The table lists mean nearest-neighbour distance and density of states near the Fermi level for 6 films with (11-20) faces, calculated with PBEsol in the unnamed code.

```
crystal               crystal structure                     film  mean nearest-neighbour distance (Å)  DOS within 0.2 eV of the Fermi level (states/eV per atom)
Hf2TaSi3C6(11-20)                     –  10 Å, Ta at the surface                               1.9255                                                        0.2
Co3Ni5Pt2Si20(11-20)                  –   9 Å, Pt at the surface                               2.3089                                                        0.3
CoNiSi4(11-20)                     R-3m                    7.5 Å                               2.2983                                                        0.4
LaYAl6(11-20)                     P-6m2                   12.9 Å                               2.8247                                                        0.5
Ta10Al2B3P5(11-20)                    –   8 Å, Al at the surface                               2.3162                                                        0.6
Zr2S(11-20)                   CdI2 type                    3.5 Å                               2.5553                                                        1.8
```

Broadly, a crystal with a higher density of states near the Fermi level also has a larger mean nearest-neighbour distance. This does not hold for CoNiSi4(11-20) and Co3Ni5Pt2Si20(11-20). Although CoNiSi4(11-20) has the higher density of states near the Fermi level (0.4 states/eV per atom against 0.3 states/eV per atom), its mean nearest-neighbour distance of 2.2983 Å is smaller than the 2.3089 Å of Co3Ni5Pt2Si20(11-20). LaYAl6(11-20) shows the largest mean nearest-neighbour distance here (2.8247 Å), while Hf2TaSi3C6(11-20) shows the smallest (1.9255 Å).